## Crystals of space group P2/m and their volume per atom and density

We consider here 11 crystals of space group P2/m, whose volume per atom and density were computed with MACE-MPA-0 in MACE and are listed in the table that follows. The column giving the mean atomic mass is derived from the formula, not from the calculations. It should be borne in mind that such calculations say nothing about whether every one of these crystals can be synthesised. Some are purely hypothetical.

| crystal | volume per atom (Å³) | mean atomic mass (u) | density (g/cm³) |
|---|---|---|---|
| Li4FeCuO4 | 10.03 | 21 | 3.5 |
| TaNb3Se8 | 22.28 | 91 | 6.8 |
| AlCu5 | 12.38 | 57 | 7.7 |
| ZnCoPt2O4 | 11.21 | 72 | 10.7 |
| Al5In | 18.10 | 42 | 3.8 |
| FeNi | 11.43 | 57 | 8.3 |
| ScNb3 | 19.02 | 81 | 7.1 |
| Cu4SiSnO8 | 10.65 | 38 | 5.9 |
| Co4Ni8PdPt | 11.78 | 72 | 10.1 |
| ZrTiN2 | 10.96 | 42 | 6.3 |
| Nb2VRe | 16.13 | 106 | 10.9 |

At 22.28 Å³, the volume per atom of TaNb3Se8 is the largest in the table, whereas that of Li4FeCuO4, at 10.03 Å³, is the smallest. On the whole, crystals with a higher mean atomic mass also have a larger volume per atom, though the tendency is not without exceptions. Compare ZnCoPt2O4 with Al5In. With 72 u against 42 u, ZnCoPt2O4 has a higher mean atomic mass, yet its volume per atom of 11.21 Å³ is smaller than the 18.10 Å³ of Al5In. A similar departure is seen for Nb2VRe relative to ScNb3: with a mean atomic mass of 106 u against 81 u, Nb2VRe has the higher value, and yet its volume per atom is smaller, 16.13 Å³ compared with 19.02 Å³ for ScNb3. Averaged over the 3 crystals that contain niobium, the volume per atom is 19.14 Å³, compared with 12.07 Å³ for the others.